**Calculated effective hole mass, volume per atom and density of crystals of space group Cm**

So far, 15 crystals of space group Cm have been calculated with r2SCAN in the unnamed plane-wave code, and their effective hole mass, volume per atom and density are listed in the table. The mean atomic mass is not a calculated result but follows from the formula.

```json
[
  {"crystal": "ZnBe2CdTe4", "hole mass (mₑ)": 0.306, "volume per atom (Å³)": 26.90, "density (g/cm³)": 5.450, "mean atomic mass (u)": 88},
  {"crystal": "Cd2HgSeS2", "hole mass (mₑ)": 0.211, "volume per atom (Å³)": 26.70, "density (g/cm³)": 5.892, "mean atomic mass (u)": 95},
  {"crystal": "Zn3CdTe2SeS", "hole mass (mₑ)": 0.267, "volume per atom (Å³)": 26.19, "density (g/cm³)": 5.349, "mean atomic mass (u)": 84},
  {"crystal": "GaCd2AgSe3S", "hole mass (mₑ)": 0.334, "volume per atom (Å³)": 25.93, "density (g/cm³)": 5.374, "mean atomic mass (u)": 84},
  {"crystal": "Mg2CdHg3S6", "hole mass (mₑ)": 0.308, "volume per atom (Å³)": 24.75, "density (g/cm³)": 5.341, "mean atomic mass (u)": 80},
  {"crystal": "Zn3Ga3Sb2AsS3", "hole mass (mₑ)": 0.169, "volume per atom (Å³)": 23.33, "density (g/cm³)": 4.863, "mean atomic mass (u)": 68},
  {"crystal": "Mg3Zn2HgSe2S4", "hole mass (mₑ)": 0.543, "volume per atom (Å³)": 23.20, "density (g/cm³)": 4.118, "mean atomic mass (u)": 58},
  {"crystal": "Zn4Cd2Se3S3", "hole mass (mₑ)": 0.342, "volume per atom (Å³)": 22.97, "density (g/cm³)": 4.936, "mean atomic mass (u)": 68},
  {"crystal": "Si7Ge2Sn", "hole mass (mₑ)": 0.197, "volume per atom (Å³)": 21.88, "density (g/cm³)": 3.496, "mean atomic mass (u)": 46},
  {"crystal": "Al3Ga2InAsP5", "hole mass (mₑ)": 0.330, "volume per atom (Å³)": 21.66, "density (g/cm³)": 3.610, "mean atomic mass (u)": 47},
  {"crystal": "K2Na2H4SeS3", "hole mass (mₑ)": 0.959, "volume per atom (Å³)": 21.05, "density (g/cm³)": 1.994, "mean atomic mass (u)": 25},
  {"crystal": "PbSb2S3O3", "hole mass (mₑ)": 1.252, "volume per atom (Å³)": 19.07, "density (g/cm³)": 5.757, "mean atomic mass (u)": 66},
  {"crystal": "Al2B4Sb2AsP3", "hole mass (mₑ)": 0.271, "volume per atom (Å³)": 17.17, "density (g/cm³)": 4.099, "mean atomic mass (u)": 42},
  {"crystal": "TaVMoO8", "hole mass (mₑ)": 2.323, "volume per atom (Å³)": 13.34, "density (g/cm³)": 5.157, "mean atomic mass (u)": 41},
  {"crystal": "AlGa7N8", "hole mass (mₑ)": 0.481, "volume per atom (Å³)": 11.25, "density (g/cm³)": 5.785, "mean atomic mass (u)": 39}
]
```

- In general, the mean atomic mass is higher where the volume per atom is larger, with some exceptions.
- The trend does not hold for Si7Ge2Sn and PbSb2S3O3. Although Si7Ge2Sn has the larger volume per atom (21.88 Å³ against 19.07 Å³), its mean atomic mass is lower: 46 u against 66 u.
- At 26.90 Å³, the volume per atom of ZnBe2CdTe4 is the largest in the set, while AlGa7N8 comes lowest with 11.25 Å³.
- Of the crystals listed, 6 contain cadmium. Their mean volume per atom is 25.57 Å³, while the remaining ones average 19.11 Å³.